**Ionisation energy, band gap and electron affinity of films that contain sulfur**

Here we look at 7 films that contain sulfur. Their ionisation energy, band gap and electron affinity were calculated in Quantum ESPRESSO with PBE+D3(BJ), and the table below shows the results. The crystal structures used here had been relaxed beforehand with PBE.

```
crystal             crystal structure                    film  ionisation energy (eV)  band gap (eV)  electron affinity (eV)
Mg2SO(110)                     P4/mmm                  19.4 Å                   5.554          3.063                     2.5
Mg2Zn8Te5S5(11-20)                  –  8 Å, Te at the surface                   5.605          2.273                     3.3
MgZn4S5(11-20)                      –   8 Å, S at the surface                   6.182          2.650                     3.5
ZnCd2S3(100)                    I-4m2                   8.1 Å                   5.979          1.775                     4.2
Si2SO3(100)                         –   8 Å, S at the surface                   4.392          0.717                     3.7
Hg3TeSeS(11-20)                  P3m1                   8.9 Å                   5.275          0.662                     4.6
Mg3Te2S(10-10)                      –  12 Å, S at the surface                   5.681          2.305                     3.4
```

Crystals with a larger electron affinity tend to have a smaller band gap. You can see an exception in MgZn4S5(11-20) and Mg2Zn8Te5S5(11-20): MgZn4S5(11-20) has the larger electron affinity of the two, 3.5 eV compared with 3.3 eV, and still its band gap (2.650 eV) is larger than that of Mg2Zn8Te5S5(11-20) (2.273 eV).

The electron affinity is largest for Hg3TeSeS(11-20), at 4.6 eV, and smallest for Mg2SO(110), at 2.5 eV. Grouping the crystals gives the following means for the electron affinity: 3.2 eV for the 4 that contain magnesium, and 4.2 eV for the remainder.